### Crystals that contain tantalum: shear modulus, longitudinal speed of sound, mean nearest-neighbour distance and Debye temperature

This table lists the shear modulus, longitudinal speed of sound, mean nearest-neighbour distance and Debye temperature of 17 crystals that contain tantalum, which I calculated with MACE-MPA-0 in MACE. Calculations of this kind do not show whether all of these crystals can be made, and some of them exist only on paper.

| crystal | shear modulus (GPa) | longitudinal speed of sound (km/s) | mean nearest-neighbour distance (Å) | elastic Debye temperature (K) |
|---|---|---|---|---|
| TaSi7C8 (R3m) | 119.46 | 9.05 | 1.92 | 769.4 |
| Na2TaAsO6 (R-3) | 54.62 | 6.12 | 1.99 | 456.3 |
| TaNbO4 (Pmn2_1) | 68.51 | 6.31 | 1.99 | 434.9 |
| TaVO4 (P2_1) | 80.86 | 6.22 | 2.03 | 491.3 |
| NaLiTa2O6 (R32) | 85.79 | 6.05 | 2.04 | 511.8 |
| Ca2TaBiO6 (C2/m) | 51.62 | 5.56 | 2.11 | 385.7 |
| TaW2CN2 (Amm2) | 162.86 | 6.22 | 2.18 | 491.6 |
| Ti2TaNbC4 (P4/mmm) | 210.35 | 8.54 | 2.19 | 762.3 |
| Cs2TaNbO6 (Fm-3m) | 106.42 | 6.49 | 2.25 | 517.1 |
| TaVCo6 (Cmmm) | 96.13 | 5.72 | 2.49 | 446.3 |
| HfTaNi6 (P-6m2) | 87.96 | 5.24 | 2.53 | 392.2 |
| Ta3As2P (Imm2) | 123.99 | 5.55 | 2.55 | 416.0 |
| Zr2HfTa5Si4 (Cmm2) | 94.27 | 5.29 | 2.66 | 374.8 |
| HfTaSi (Fmmm) | 87.62 | 4.89 | 2.67 | 341.5 |
| TaAlPt2 (P4/mmm) | 83.30 | 4.57 | 2.68 | 304.8 |
| La3Y3TaNbSe14 (P1) | 17.19 | 3.25 | 2.70 | 191.4 |
| TiTaAl2 (P4/mmm) | 65.37 | 5.79 | 2.81 | 396.4 |

I see a tendency for crystals with a larger mean nearest-neighbour distance to have a lower longitudinal speed of sound, with some exceptions. Against this tendency, the longitudinal speed of sound of Ti2TaNbC4 (8.54 km/s) is higher than that of Na2TaAsO6 (6.12 km/s), although Ti2TaNbC4 has a larger mean nearest-neighbour distance (2.19 Å against 1.99 Å). In this table TiTaAl2 reaches the largest mean nearest-neighbour distance, 2.81 Å, while TaSi7C8 has the smallest mean nearest-neighbour distance, 1.92 Å.